The table reports minimum direct gap, surface energy and mean nearest-neighbour distance for 18 films with (110) faces. These values were not measured but calculated, with r2SCAN in the unnamed code.

```
crystal,crystal structure,film,minimum direct gap (eV),surface energy (J/m²),mean nearest-neighbour distance (Å)
CuCl(110),zinc blende,11.2 Å,1.889,-0.033,2.2437
CuI(110),zinc blende,10.5 Å,2.023,0.143,2.5531
Bi2SeO6(110),Ccce,10.7 Å,3.210,0.240,1.8869
BiAsSe(110),Pnma,8.7 Å,1.252,0.258,2.6180
SnSeS(110),Imma,8.1 Å,1.001,0.326,2.5611
CdSiBi2(110),I-42d,11.5 Å,0.472,0.378,2.7232
ZnBeTe2(110),I-42d,6.2 Å,2.093,0.391,2.4432
CdGeAs2(110),I-42d,8.4 Å,1.025,0.575,2.4603
Li2S(110),antifluorite,6.1 Å,3.834,0.597,2.4014
InAs(110),zinc blende,6.6 Å,1.157,0.612,2.6328
GaP(110),zinc blende,5.8 Å,1.064,0.972,2.3349
LaNbO4(110),C2/c,9.8 Å,4.396,1.059,1.9507
ScInN2(110),P4/mmm,4.5 Å,0.853,1.083,2.1933
SiGeO4(110),C222_1,15.0 Å,5.069,1.123,1.6361
Sc4InN5(110),I4/mmm,4.5 Å,1.459,1.228,2.1464
BAs(110),zinc blende,20.4 Å,1.758,1.600,2.0545
HfO2(110),Pca2_1,7.2 Å,4.520,1.698,2.0168
SiO2(110),C222_1,13.2 Å,2.416,1.973,1.5802
```

An inverse relation between mean nearest-neighbour distance and minimum direct gap is seen: the crystals with a larger mean nearest-neighbour distance mostly show a smaller minimum direct gap. One deviation is seen for CuI(110) compared with ScInN2(110): the mean nearest-neighbour distance is larger for CuI(110) (2.5531 Å) than for ScInN2(110) (2.1933 Å), whereas the minimum direct gap of CuI(110) (2.023 eV) is larger than that of ScInN2(110) (0.853 eV). For BAs(110) and HfO2(110), the mean nearest-neighbour distance is almost identical (2.0545 Å against 2.0168 Å), whereas the minimum direct gap differs clearly (1.758 eV against 4.520 eV).